The volume per atom and density of crystals of two elements

Calculations with SevenNet-l3i5+D3(BJ) in SevenNet provide the volume per atom and density of 16 crystals of two elements, which are set out in the table below.

| crystal | structure | volume per atom (Å³) | density (g/cm³) |
|---|---|---|---|
| InS | R3m | 26.7 | 4.6 |
| Li3N | P6/mmm | 10.6 | 1.4 |
| In2O3 | Pnma | 12.2 | 7.5 |
| SnO2 | R32 | 26.8 | 3.1 |
| AlSb | wurtzite | 29.2 | 4.2 |
| TiSe2 | Pca2_1 | 19.9 | 5.7 |
| CuH | wurtzite | 7.6 | 7.0 |
| CO2 | P3_221 | 7.5 | 3.2 |
| BaO | NiAs type | 21.0 | 6.1 |
| InSb | wurtzite | 35.1 | 5.6 |
| SnC | zinc blende | 16.1 | 6.7 |
| Sc2O3 | Ia-3 | 12.0 | 3.8 |
| CaF2 | Pmc2_1 | 14.3 | 3.0 |
| TiO2 | R32 | 23.1 | 1.9 |
| HfC | zinc blende | 15.7 | 10.1 |
| WSe2 | P6_3/mmc | 20.0 | 9.5 |

No clear relation between the volume per atom and the density emerges from these results. For any crystal, the mean atomic mass divided by the volume per atom gives the density. Expressing the mass in u and the volume in Å³, a factor of 1.6605 converts this ratio to g/cm³.